Calculations with PBE+D4 in CP2K give the band gap, effective electron mass and effective hole mass for each of the 12 crystals that contain oxygen in the table. The geometry of each crystal was taken from a previous relaxation with PBEsol.

```
crystal     structure  band gap (eV)  electron mass (mₑ)  hole mass (mₑ)
LiAu7O4          C2/m           0.41                1.81            0.25
BaAlAsO3F2      P-62c           2.36                1.70            5.33
Cs2BrClO6          Cm           3.96                1.03            2.81
LaLuAl2O6       I-42m           3.84                0.66            1.05
KNaH2O2            Pm           2.94                0.50            1.67
RbNaLi2O2      Pmn2_1           1.70                0.46            1.88
BaAlGaO3F2      P-62c           4.17                0.41            1.94
Na7LiO4          C2/m           1.35                0.33            1.10
MgAlGaO4         Imma           3.91                0.33            1.65
Mg3Zn4CdO8         Pm           0.88                0.20            0.68
Sr4Sb2O        I4/mmm           0.89                0.17            0.25
MgZnCd2O4          Pm           0.54                0.14            0.38
```

With 4.17 eV, the band gap of BaAlGaO3F2 is the largest in the table. The band gap of LiAu7O4, 0.41 eV, is the smallest. On the whole, the band gap and the effective hole mass rise together: where the band gap is larger, the effective hole mass is mostly larger too. An exception can be seen in LaLuAl2O6 and RbNaLi2O2. With a band gap of 3.84 eV against 1.70 eV, LaLuAl2O6 has the larger band gap, and still its effective hole mass is smaller: 1.05 mₑ against 1.88 mₑ for RbNaLi2O2. If we take only the 4 crystals that contain aluminium, the mean band gap is 3.57 eV. The crystals outside this group give a mean of 1.58 eV.